The calculations used TPSS as implemented in VASP. They were carried out for 19 crystals of two elements. The table gives the resulting minimum direct gaps. The geometries come from a prior relaxation with PBE. The mean atomic mass is not a result of the calculations. It follows from the formula.

\begin{tabular}{lrrr}
\hline
crystal & structure & minimum direct gap (eV) & mean atomic mass (u) \\
\hline
OsSi & P2\_13 & 0.57 & 109.2 \\
ZnTe & wurtzite & 1.31 & 96.5 \\
SnC & wurtzite & 0.72 & 65.4 \\
Ta2O5 & Pmmn & 3.03 & 63.1 \\
Ta2O5 & I4/mmm & 1.74 & 63.1 \\
WO3 & P4/nmm & 0.52 & 58.0 \\
SiGe & Pmma & 0.65 & 50.4 \\
SnO2 & P6\_322 & 2.20 & 50.2 \\
ZrO2 & Pnma & 3.01 & 41.1 \\
Si3Ge & P2\_1/m & 0.36 & 39.2 \\
Ge3N4 & P31c & 2.05 & 39.1 \\
GeO2 & P6\_322 & 3.49 & 34.9 \\
Sc2O3 & Pnma & 2.08 & 27.6 \\
TiO2 & P4\_2/mnm & 1.92 & 26.6 \\
TiO2 & rutile & 1.91 & 26.6 \\
AlN & wurtzite & 4.04 & 20.5 \\
MgO & wurtzite & 3.46 & 20.2 \\
SiO2 & C222\_1 & 5.83 & 20.0 \\
Li2S & antifluorite & 4.34 & 15.3 \\
\hline
\end{tabular}

The minimum direct gap ranges from 0.36 eV for Si3Ge to 5.83 eV for SiO2. Where the mean atomic mass is higher, the minimum direct gap is mostly smaller. Ta2O5 (Pmmn) does not fit this pattern when set beside TiO2 (rutile). Its mean atomic mass is higher, 63.1 u against 26.6 u. Its minimum direct gap is larger, 3.03 eV against 1.91 eV.